Using MACE 0.3.16 at the MACE-MPA-0 level, the bulk modulus, formation energy, mean nearest-neighbour distance and transverse speed of sound were obtained for 10 crystals of space group R3. They are listed below.

| crystal | bulk modulus (GPa) | formation energy (eV/atom) | mean nearest-neighbour distance (Å) | transverse speed of sound (km/s) |
|---|---|---|---|---|
| Ir3RuSi3Ge | 296.74 | -0.504 | 2.5067 | 2.8 |
| Ga3InO6 | 178.05 | -1.902 | 1.9729 | 3.4 |
| LaScRu2O6 | 145.30 | -2.196 | 2.1026 | 2.3 |
| LiSn2BiO6 | 105.07 | -1.702 | 2.1141 | 2.8 |
| Li4TaNb3O12 | 100.27 | -2.704 | 1.9444 | 3.3 |
| La2ScInO6 | 98.43 | -3.157 | 2.1757 | 3.0 |
| Al3InS6 | 90.50 | -0.866 | 2.4125 | 3.3 |
| AlGa4InP6 | 80.63 | -0.414 | 2.4021 | 3.2 |
| MgHgSi2S6 | 67.02 | -0.522 | 2.3461 | 2.7 |
| KLiNb2O6 | 50.46 | -2.595 | 2.0040 | 2.8 |

Ir3RuSi3Ge has the highest bulk modulus in the table (296.74 GPa) and KLiNb2O6 the lowest (50.46 GPa). No clear link between the transverse speed of sound and the bulk modulus can be seen here.